For 16 crystals of space group R3m, volume per atom, shear modulus and transverse speed of sound were calculated with PET-OMAD-S using UPET. The results are listed below. Calculations like these say nothing about whether every crystal here can be made, and some are known only on paper.

```
crystal,volume per atom (Å³),shear modulus (GPa),transverse speed of sound (km/s)
Sc3GaIn3N7,11.513,111.40,4.1
TiTaVC2,11.358,116.61,3.6
Al4As2PN,18.895,29.66,3.0
ScInN2,14.819,45.13,2.9
Ga5As2P2N,19.259,40.29,2.8
NaScTeS,23.504,26.47,2.6
InBSbAs,22.781,36.18,2.5
MgAlIn3CdS8,21.612,24.90,2.4
InBAs2,20.345,32.21,2.4
CdSnN2,15.699,38.55,2.4
GeTe,26.107,27.52,2.1
AlGa2In2Sb5,31.041,23.04,2.1
InCdAsS,26.590,21.05,2.0
Ge4SnTe2Se3,24.479,22.76,1.9
CdHgTeS,29.490,12.69,1.4
TiCdBi2,27.762,7.13,0.9
```

The highest shear modulus in the table belongs to TiTaVC2 at 116.61 GPa, the lowest to TiCdBi2 at 7.13 GPa. The table shows a tendency for shear modulus to be lower where volume per atom is larger. InBSbAs and Al4As2PN run against this tendency. InBSbAs has the larger volume per atom, 22.781 Å³ against 18.895 Å³, yet its shear modulus is higher: 36.18 GPa against 29.66 GPa. The 3 crystals that contain scandium have a mean shear modulus of 61.00 GPa. The others average 33.28 GPa.